Results for vanadium-doped crystals that contain silicon: substitution energy, change in volume per atom and density of states near the Fermi level

PBEsol calculations in the unnamed plane-wave code gave the substitution energy, change in volume per atom and density of states near the Fermi level listed here for 11 vanadium-doped crystals that contain silicon.

| crystal | crystal structure | defect | substitution energy (eV) | change in volume (%) | DOS within 0.4 eV of the Fermi level (states/eV per atom) |
|---|---|---|---|---|---|
| WSi4C5 | R3m | V-doped, cell of 40 atoms | −0.874 | −0.5 | 0.23 |
| W2MoSi4Ge2 | Fmm2 | V-doped, cell of 27 atoms | −0.332 | −0.6 | 0.23 |
| TaW2Si6 | C2/m | V-doped, cell of 45 atoms | −0.007 | −0.8 | 0.24 |
| Ti5Si3 | P6_3/mcm | V-doped, cell of 48 atoms | 0.086 | −0.6 | 0.69 |
| Ti2MoSi6 | C222 | V-doped, cell of 36 atoms | 0.140 | −0.5 | 0.32 |
| MoSi2 | I4/mmm | V-doped, cell of 27 atoms | 0.256 | −0.6 | 0.21 |
| TiSi2 | Fddd | V-doped, cell of 36 atoms | 0.293 | −0.9 | 0.35 |
| TiReSi | P-62m | V-doped, cell of 27 atoms | 0.532 | −0.1 | 0.42 |
| TiNiSi2 | Pmmm | V-doped, cell of 32 atoms | 0.680 | −0.8 | 0.53 |
| ZrHfTi2Si8 | Cm | V-doped, cell of 24 atoms | 1.048 | −1.0 | 0.35 |
| Hf2SiGeTe2 | P-4m2 | V-doped, cell of 24 atoms | 1.776 | 0.5 | 0.29 |

In this set, density of states near the Fermi level and change in volume per atom appeared unrelated. The largest change in volume per atom was found for V-doped Hf2SiGeTe2, at 0.5 %. The smallest change in volume per atom was that of V-doped ZrHfTi2Si8, at −1.0 %.

The defects are neutral, and their energies are for atoms exchanged with the pure elements.